Crystals that contain nitrogen: maximum zone-centre phonon frequency without LO shift, density, mean nearest-neighbour distance and minimum optical phonon frequency

17 crystals that contain nitrogen. Columns: maximum zone-centre phonon frequency without LO shift, density, mean nearest-neighbour distance and minimum optical phonon frequency. Values calculated with r2SCAN, run in the unnamed code.

```
crystal,structure,"max. phonon at Γ, no LO shift (cm⁻¹)",density (g/cm³),mean nearest-neighbour distance (Å),min. optical phonon at Γ (cm⁻¹)
SrCu2N2,P2/m,692,5.8,2.0372,71.41
TaMoN2,P-6m2,590,12.1,2.2028,155.90
Zr3HfN4,P-6m2,634,8.8,2.2822,104.95
Sc5GaN6,P-3m1,681,4.7,2.2206,91.91
WMoN2,P6_3/mmc,566,12.7,2.1667,78.88
Ga3BAs3N,Cm,800,5.4,2.0407,66.76
ScInN2,P4/mmm,528,6.5,2.2849,158.56
MgGeN2,I-42d,756,4.4,1.9222,258.69
Lu3InN4,I4/mmm,491,10.9,2.3463,119.33
ZnSnN2,R3m,642,6.5,2.0413,95.27
HfGe5N8,R-3m,857,7.3,1.9424,84.67
Ga3As2N,I-4m2,452,5.6,2.2453,73.65
Sc4AlN5,C2/m,673,4.3,2.1758,198.04
MgHfN2,R-3m,661,8.5,2.2199,156.50
Ga2InN3,Imm2,665,6.5,1.9770,129.41
Sc4InN5,I4/mmm,648,5.2,2.2351,116.62
Ti3CN2,P-3m1,659,5.2,2.1199,172.29
```

The largest mean nearest-neighbour distance belongs to Lu3InN4 (2.3463 Å) and the smallest to MgGeN2 (1.9222 Å). Crystals with a larger mean nearest-neighbour distance mostly have a lower maximum zone-centre phonon frequency without LO shift. Sc5GaN6 and ZnSnN2 go against the trend. Mean nearest-neighbour distance: 2.2206 Å and 2.0413 Å. Maximum zone-centre phonon frequency without LO shift: 681 cm⁻¹ and 642 cm⁻¹, so the maximum zone-centre phonon frequency without LO shift of Sc5GaN6 is higher. Similar mean nearest-neighbour distance, different maximum zone-centre phonon frequency without LO shift: Ga3As2N (2.2453 Å, 452 cm⁻¹) and Sc4InN5 (2.2351 Å, 648 cm⁻¹).